**Table of defect formation energy, maximum shift of a host atom and outward shift of the neighbours for point defects in crystals that contain germanium**

Below you find the defect formation energy, maximum shift of a host atom and outward shift of the neighbours for 15 point defects in crystals that contain germanium. The numbers are calculated values. We used MACE-MPA-0 in MACE.

\begin{tabular}{lrrrrr}
\hline
crystal & crystal structure & defect & defect formation energy (eV) & max. shift of a host atom (Å) & mean outward shift of neighbours (Å) \\
\hline
Si3Ge & P3m1 & Ge vacancy (site 3 of 4), cell of 47 atoms & 2.20 & 2.18 & -0.60 \\
SiGeSn2 & P3m1 & Sn vacancy (next to 1 Ge and 3 Sn), cell of 35 atoms & 0.28 & 0.61 & -0.42 \\
Si3Ge5Sn2 & I-4m2 & Sn vacancy, cell of 29 atoms & 1.27 & 0.54 & -0.48 \\
GeSb2Te4 & – & Sb vacancy (site 1 of 2), sheet, cell of 27 atoms & 0.73 & 0.43 & -0.07 \\
Si2Ge3 & R3m & Si vacancy (site 2 of 4), cell of 29 atoms & 2.12 & 0.40 & -0.25 \\
Ge7Te6Se & R3 & Ge-on-Te antisite (site 2 of 2), cell of 28 atoms & 1.13 & 0.33 & -0.22 \\
NiPd2IrGe2 & P2\_1/m & Pd-on-Ge antisite (next to 3 Ir, 1 Ni and 5 Pd), cell of 24 atoms & 1.80 & 0.32 & 0.07 \\
SiGe3 & P3m1 & Si vacancy, cell of 35 atoms & 2.07 & 0.31 & -0.23 \\
Si2GeSnO8 & Cmm2 & Sn-on-Si antisite (site 1 of 2), cell of 24 atoms & 3.84 & 0.23 & 0.17 \\
Ti2SiGe & P2/m & Si vacancy, cell of 23 atoms & 1.65 & 0.17 & -0.03 \\
GeSiC2 & P6\_3mc & C vacancy (next to 3 Ge and 1 Si), cell of 31 atoms & 1.93 & 0.10 & -0.09 \\
Si2GeN4 & I-42d & Ge-on-Si antisite, cell of 28 atoms & 2.48 & 0.09 & 0.09 \\
Ti4Si7Ge & C2 & Ge-on-Si antisite (site 4 of 5), cell of 24 atoms & 0.37 & 0.06 & 0.03 \\
SiGe2Sn & P-4m2 & Si-on-Ge antisite, cell of 32 atoms & 0.04 & 0.05 & -0.04 \\
Cu3Ge & P6\_3/mmc & Ge vacancy, cell of 23 atoms & 1.01 & 0.05 & -0.04 \\
\hline
\end{tabular}

- Crystals with a larger outward shift of the neighbours tend to have a smaller maximum shift of a host atom.
- The Sn-on-Si antisite in Si2GeSnO8 and the Si-on-Ge antisite in SiGe2Sn break the pattern. The Sn-on-Si antisite in Si2GeSnO8 has the larger outward shift of the neighbours, at 0.17 Å against -0.04 Å. Its maximum shift of a host atom, 0.23 Å, is larger than the 0.05 Å of the Si-on-Ge antisite in SiGe2Sn.
- The Pd-on-Ge antisite in NiPd2IrGe2 and the C vacancy in GeSiC2 are another exception. The Pd-on-Ge antisite in NiPd2IrGe2 has the larger outward shift of the neighbours (0.07 Å against -0.09 Å). Yet its maximum shift of a host atom is larger: 0.32 Å against 0.10 Å.
- The Sn-on-Si antisite in Si2GeSnO8 has the largest outward shift of the neighbours in the table, at 0.17 Å. The Ge vacancy in Si3Ge has the smallest outward shift of the neighbours, at -0.60 Å.

The defect energies are for neutral defects, with atoms exchanged with the pure elements.